Below are calculated values of the formation energy and net spin moment per atom for 9 crystals that contain iron. The method is PBE, and the program is VASP. The column with the mean atomic mass is not a computed result. It is derived from the formula.

```
crystal     structure  formation energy (eV/atom)  mean atomic mass (u)  net moment per atom (μB)
HfFeSn           Pnma                      -0.216                   118                     0.000
Fe2Mo3C        P4_132                       0.012                    69                     0.672
ZrMnFe             Cm                      -0.215                    67                     0.000
La2AlFe2B2       C2/c                      -0.219                    63                     0.000
FeCo            Fd-3m                       0.060                    57                     2.084
Fe3Co2           C2/m                      -0.036                    57                     2.263
FeSb2O4      P4_2/mbc                      -1.209                    52                     0.571
LaMg4Fe         P-62m                       0.056                    49                     0.403
Li2FeRh2C2       Pbam                       0.066                    43                     0.000
```

The data give no clear trend between the formation energy and the net spin moment per atom.